Logged here are 12 crystals that contain selenium with their density, formation energy and mean nearest-neighbour distance, computed at the LDA level using SIESTA. No calculation was needed for the mean atomic mass, which is fixed by the formula.

| crystal | structure | density (g/cm³) | formation energy (eV/atom) | mean atomic mass (u) | mean nearest-neighbour distance (Å) |
|---|---|---|---|---|---|
| TiAg4Se2S2 | Fmm2 | 6.05 | −0.41 | 77.93 | 2.401 |
| Cd5Se2S3 | R3m | 5.34 | −0.62 | 81.62 | 2.530 |
| InAgSe2 | R3m | 5.81 | −0.26 | 95.16 | 2.569 |
| InAgSe2 | I-42d | 5.85 | −0.33 | 95.16 | 2.597 |
| ZrTiSe4 | P-4m2 | 5.75 | −0.98 | 75.83 | 2.604 |
| Ca3SeC | Pm-3m | 3.13 | −0.72 | 42.24 | 2.611 |
| CdHg4Se5 | Imm2 | 7.72 | −0.28 | 130.96 | 2.627 |
| Zr3HfSe8 | P-3m1 | 6.35 | −1.40 | 90.33 | 2.653 |
| MgSe | rock salt | 4.29 | −1.34 | 51.64 | 2.714 |
| Sc4Te5Se | Cm | 5.69 | −1.21 | 89.68 | 2.732 |
| BiSbSe3 | R3m | 7.02 | −0.34 | 113.53 | 2.870 |
| Sn4Te2SeS | P4/mmm | 6.19 | −0.35 | 105.13 | 3.043 |

The highest formation energy in the table belongs to InAgSe2 (R3m) (−0.26 eV/atom), and the lowest to Zr3HfSe8 (−1.40 eV/atom). Where the mean atomic mass is higher, the formation energy is mostly higher as well, though not in every case. It does not hold for Zr3HfSe8 against Ca3SeC: mean atomic mass 90.33 u against 42.24 u, but formation energy −1.40 eV/atom against −0.72 eV/atom, so the formation energy of Zr3HfSe8 is lower. Of the crystals listed, 3 contain silver. Their mean formation energy is −0.33 eV/atom, whilst the others come to −0.80 eV/atom.